### Computed density of states near the Fermi level, mean nearest-neighbour distance and surface energy for a set of films that contain mercury

For 8 films that contain mercury I computed the density of states near the Fermi level, mean nearest-neighbour distance and surface energy with PBEsol in Quantum ESPRESSO. The table gives the results.

```
crystal            crystal structure   film  DOS within 0.2 eV of the Fermi level (states/eV per atom)  mean nearest-neighbour distance (Å)  surface energy (J/m²)
Ca3Hg2(100)                   P4/mbm  8.4 Å                                                       0.69                                 3.09                   0.74
ZnCu2Hg(110)                    Pmmm  8.6 Å                                                       0.34                                 2.57                   1.04
HgGeSb2(11-20)                   R3m  6.7 Å                                                       0.40                                 2.65                   0.31
NaHg(001)                       Cmcm  7.7 Å                                                       0.35                                 3.04                   0.34
In2Hg(100)                    I4/mmm  3.4 Å                                                       0.65                                 2.96                   0.54
CdNiHg2Pb2(11-20)               R-3m  9.3 Å                                                       0.53                                 2.69                   0.55
Cd4HgO5(001)                    I4/m  4.7 Å                                                       0.21                                 2.33                   0.65
BaHgPb(001)                     C2/m  6.1 Å                                                       0.64                                 3.19                   0.46
```

Broadly, the density of states near the Fermi level rises with the mean nearest-neighbour distance across the table, though not in every case. Compared with CdNiHg2Pb2(11-20), NaHg(001) has a larger mean nearest-neighbour distance (3.04 Å against 2.69 Å) and still a density of states near the Fermi level that is lower (0.35 states/eV per atom against 0.53 states/eV per atom). Ca3Hg2(100) has the highest density of states near the Fermi level in the table (0.69 states/eV per atom), and Cd4HgO5(001) has the lowest density of states near the Fermi level (0.21 states/eV per atom).